Crystals of space group I4/mmm compared by density and transverse speed of sound

Given: the density and transverse speed of sound of 18 crystals of space group I4/mmm, as calculated with PET-MAD-S 1.6 in UPET 0.3.1. The mean atomic mass follows directly from the formula and is not a calculated value.

| crystal | density (g/cm³) | transverse speed of sound (km/s) | mean atomic mass (u) |
|---|---|---|---|
| Ti2Ta3C5 | 10.8 | 3.90 | 69.9 |
| Nb2Ru | 9.5 | 2.75 | 95.6 |
| V2In | 7.6 | 2.91 | 72.2 |
| SnPb2TeSe2 | 7.4 | 1.34 | 136.4 |
| Zr3Nb2C5 | 7.0 | 4.88 | 52.0 |
| YPd2Si2 | 7.0 | 2.84 | 71.6 |
| Ti2NbCN2 | 6.2 | 5.09 | 38.1 |
| YSc2InN4 | 5.8 | 4.61 | 43.7 |
| Y2Sc2InN5 | 5.8 | 4.61 | 45.3 |
| Li3AuI4 | 5.5 | 1.49 | 90.7 |
| YSc2InAs4 | 5.5 | 2.70 | 74.2 |
| NbAl3 | 4.6 | 4.55 | 43.5 |
| Al3In | 4.5 | 1.74 | 48.9 |
| Zn3Br4F2 | 4.2 | 1.85 | 61.5 |
| YSc2InP4 | 4.2 | 3.39 | 52.2 |
| K2MgI4 | 3.4 | 1.40 | 87.2 |
| K2Na3I5 | 3.4 | 1.60 | 78.2 |
| Na3P | 2.0 | 2.91 | 25.0 |

Where the transverse speed of sound is higher, the mean atomic mass tends to be lower. Zr3Nb2C5 breaks this tendency: its transverse speed of sound is higher than that of Na3P (4.88 km/s against 2.91 km/s), yet its mean atomic mass is higher (52.0 u against 25.0 u).

The mean transverse speed of sound is 4.77 km/s among the 3 crystals that contain nitrogen and 2.68 km/s among the rest. Across YSc2InN4 4.61 km/s, YSc2InP4 3.39 km/s, YSc2InAs4 2.70 km/s, where one element moves down its group, the transverse speed of sound drops step by step.